Calculated values of the Fermi velocity and formation energy are reported here for 10 crystals of two elements. All calculations used PBE+D3(BJ) as implemented in GPAW.

```
crystal,structure,mean Fermi velocity (×10⁵ m/s),formation energy (eV/atom)
In2Cu,I4/mmm,12.39,0.102
BiTe,zinc blende,6.17,0.311
ScSe,wurtzite,1.42,-1.179
CuSn2,I4/mmm,10.11,0.057
NaS2,CdI2 type,3.57,0.070
NiS,P4/nmm,3.37,-0.362
InTe,NiAs type,8.35,-0.277
ZrCl,wurtzite,2.62,-0.962
TaTe2,R-3m,5.06,-0.320
NiSe,P4/nmm,3.17,-0.214
```

- The Fermi velocity ranges from 1.42 ×10⁵ m/s for ScSe to 12.39 ×10⁵ m/s for In2Cu.
- The table shows a tendency for Fermi velocity and formation energy to increase together: where the Fermi velocity is higher, the formation energy is mostly higher.
- The tendency does not hold for InTe compared with NaS2. Although the Fermi velocity of InTe is higher, 8.35 ×10⁵ m/s as opposed to 3.57 ×10⁵ m/s, its formation energy of -0.277 eV/atom is lower than the 0.070 eV/atom of NaS2.